# On the density and formation energy of crystals of space group Pmmm

The table below lists the density and formation energy of 18 crystals of space group Pmmm, which I calculated with r2SCAN in VASP 6.6.1. The mean atomic mass is taken from the formula, so it is not a calculated result like the rest of the table.

| crystal | density (g/cm³) | mean atomic mass (u) | formation energy (eV/atom) |
|---|---|---|---|
| ZrHf3AsC3 | 10.639 | 92 | −0.95 |
| Ta2Ni5Pd5 | 12.187 | 99 | −0.24 |
| Y3ScIn2N6 | 6.379 | 52 | −1.32 |
| CdSiB4 | 4.988 | 31 | 0.61 |
| Hf2GaPt | 14.446 | 155 | −0.72 |
| CdHg2SnSe4 | 8.108 | 119 | −0.33 |
| Ti2TaIrO8 | 7.548 | 50 | −2.67 |
| TiTaAl2 | 7.212 | 71 | −0.38 |
| KNaTaNbO6 | 5.651 | 43 | −2.86 |
| HfTi3Ge4 | 7.599 | 77 | −0.48 |
| TaNbO4 | 7.933 | 56 | −2.82 |
| TaNbW2 | 15.844 | 160 | −0.05 |
| Ta3NbSi4 | 9.870 | 94 | −0.25 |
| Al6Cu5Rh | 6.222 | 49 | −0.38 |
| Ti3Al5 | 3.654 | 35 | −0.46 |
| In3Ag12Au | 10.511 | 115 | −0.05 |
| Hf3GeO8 | 8.694 | 61 | −3.31 |
| Ru3WO8 | 7.938 | 51 | −1.44 |

At one end of the range in density stands TaNbW2 with 15.844 g/cm³, at the other Ti3Al5 with 3.654 g/cm³. If I compare two crystals from the table, the one with the higher density more often than not has the higher mean atomic mass. I would point to ZrHf3AsC3 and CdHg2SnSe4 as a case that goes against this. Although ZrHf3AsC3 has the higher density (10.639 g/cm³, compared with 8.108 g/cm³), its mean atomic mass (92 u) is lower than that of CdHg2SnSe4 (119 u). The heavier atoms of CdHg2SnSe4 would suggest a higher density, but they occupy more room (24.3 Å³ per atom against 14.4 Å³ for ZrHf3AsC3). That is what makes CdHg2SnSe4 the less dense of the two. Another exception I want to point out is Ru3WO8 against TiTaAl2: Ru3WO8 has the higher density (7.938 g/cm³ versus 7.212 g/cm³), but its mean atomic mass of 51 u is lower than the 71 u of TiTaAl2. I find TiTaAl2 less dense than Ru3WO8 even though its atoms are heavier. This follows entirely from the volume per atom, which is 16.3 Å³ for TiTaAl2 and 10.7 Å³ for Ru3WO8. The 3 crystals that contain aluminium have a mean density of 5.696 g/cm³, the others one of 9.222 g/cm³.